Mean nearest-neighbour distance, density of states near the Fermi level and density of crystals that contain aluminium

We consider 12 crystals that contain aluminium. Their mean nearest-neighbour distance, density of states near the Fermi level and density were calculated with VASP 6.6.1 at the rev-vdW-DF2 level and are listed below. Of the quantities listed, only the mean atomic mass is obtained from the formula rather than from the calculations.

| crystal | mean nearest-neighbour distance (Å) | DOS within 0.2 eV of the Fermi level (states/eV per atom) | mean atomic mass (u) | density (g/cm³) |
|---|---|---|---|---|
| NbAlTe2Se2 (P-6m2) | 2.70 | 1.1 | 88.8 | 6.2 |
| Al3NiW (I4mm) | 2.59 | 0.6 | 64.7 | 7.6 |
| LaTiAl4 (P6/mmm) | 2.76 | 0.6 | 49.1 | 4.1 |
| LaAl3Pt (I4mm) | 2.63 | 0.5 | 83.0 | 6.8 |
| Sc2AlGa (P4/mmm) | 2.90 | 0.4 | 46.7 | 4.1 |
| Al4CuPt (P4/mmm) | 2.53 | 0.4 | 61.1 | 6.0 |
| Al3NiCuPt (P4mm) | 2.56 | 0.3 | 66.4 | 8.3 |
| LaAl3Cu (I4mm) | 2.60 | 0.3 | 56.7 | 4.8 |
| Al4GeC2 (R3m) | 2.13 | 0.3 | 29.2 | 3.3 |
| AlCu (P4/nmm) | 2.53 | 0.3 | 45.3 | 5.5 |
| Al4SnC2 (R3m) | 2.16 | 0.2 | 35.8 | 3.8 |
| TaAl3 (I4/mmm) | 2.72 | 0.2 | 65.5 | 6.9 |

The highest density is found for Al3NiCuPt and the lowest for Al4GeC2. A tendency can be seen in the table: a higher mean atomic mass mostly comes with a higher density.

Not every pair follows this pattern. For NbAlTe2Se2 the mean atomic mass is 88.8 u and for Al3NiW it is 64.7 u, so NbAlTe2Se2 has the higher mean atomic mass, yet the density of NbAlTe2Se2, 6.2 g/cm³, is lower than the 7.6 g/cm³ of Al3NiW. Its atoms taking up more room (23.914 Å³ against 14.065 Å³), NbAlTe2Se2 is the less dense of the two, even though its atoms are heavier than those of Al3NiW. Separating the 3 crystals that contain platinum from the others gives mean densities of 7.0 g/cm³ and 5.1 g/cm³, respectively.